Below you will find 7 films with (100) faces, together with their electron affinity, ionisation energy and band gap. These numbers were calculated using CP2K and LDA. Note for beginners: the structures were not relaxed with the same method. That step was done beforehand with r2SCAN.

| crystal | crystal structure | film | electron affinity (eV) | ionisation energy (eV) | band gap (eV) |
|---|---|---|---|---|---|
| KHF2(100) | I4/mcm | 8.4 Å | 1.695 | 8.5 | 6.8 |
| Al2O3(100) | C2/m | 11.5 Å | 2.749 | 7.2 | 4.4 |
| YSc4N5(100) | I4/m | 7.2 Å | 3.266 | 3.9 | 0.6 |
| In5Sb3P2(100) | Imm2 | 4.4 Å | 3.887 | 5.2 | 1.3 |
| MnSeO3(100) | Pnma | 6.0 Å | 4.441 | 5.5 | 1.0 |
| GaTlTe2(100) | I4/mcm | 8.4 Å | 4.828 | 5.5 | 0.7 |
| TiGeO4(100) | P-42_1m | 9.1 Å | 6.218 | 8.1 | 1.9 |

The band gap ranges from 0.6 eV for YSc4N5(100) up to 6.8 eV for KHF2(100). Broadly speaking, where the band gap is larger, the ionisation energy is higher as well. Compare In5Sb3P2(100) with GaTlTe2(100). Although In5Sb3P2(100) has the larger band gap of the two (1.3 eV and 0.7 eV), its ionisation energy of 5.2 eV is lower than the 5.5 eV of GaTlTe2(100).